**Crystals of three elements: minimum direct gap and mean nearest-neighbour distance**

The table lists minimum direct gap and mean nearest-neighbour distance for 13 crystals of three elements, calculated with rSCAN in VASP 6.6.1. The mean atomic mass column comes from the formula, not from the calculations.

| crystal | structure | mean atomic mass (u) | minimum direct gap (eV) | mean nearest-neighbour distance (Å) |
|---|---|---|---|---|
| Ga4As3P | Amm2 | 66.8 | 1.16 | 2.409 |
| GaIn3N4 | P-43m | 58.8 | 0.30 | 2.046 |
| MgAl2C2 | P-3m1 | 20.5 | 3.39 | 2.095 |
| K2AgP | Cmcm | 54.3 | 1.53 | 2.892 |
| Sn3PbTe4 | Pm-3m | 134.2 | 0.17 | 3.209 |
| GeSn3O8 | P2 | 46.4 | 2.08 | 1.958 |
| MgZnO2 | R-3m | 30.4 | 3.73 | 2.104 |
| Ba4SrO5 | I4/m | 71.7 | 2.50 | 2.663 |
| InAlSb2 | R3m | 96.3 | 0.80 | 2.715 |
| Na3SbSe4 | I-43m | 63.3 | 1.40 | 2.710 |
| ScIn2N3 | P3m1 | 52.8 | 1.03 | 2.130 |
| AlIn2P3 | I-4m2 | 58.3 | 1.77 | 2.465 |
| KTaO3 | cubic perovskite | 53.6 | 3.25 | 2.161 |

Mean atomic mass tends to be higher where mean nearest-neighbour distance is larger. Compare K2AgP and Ga4As3P. K2AgP has a larger mean nearest-neighbour distance (2.892 Å vs 2.409 Å), but its mean atomic mass is lower: 54.3 u vs 66.8 u. Mean nearest-neighbour distance spans from 1.958 Å for GeSn3O8 to 3.209 Å for Sn3PbTe4.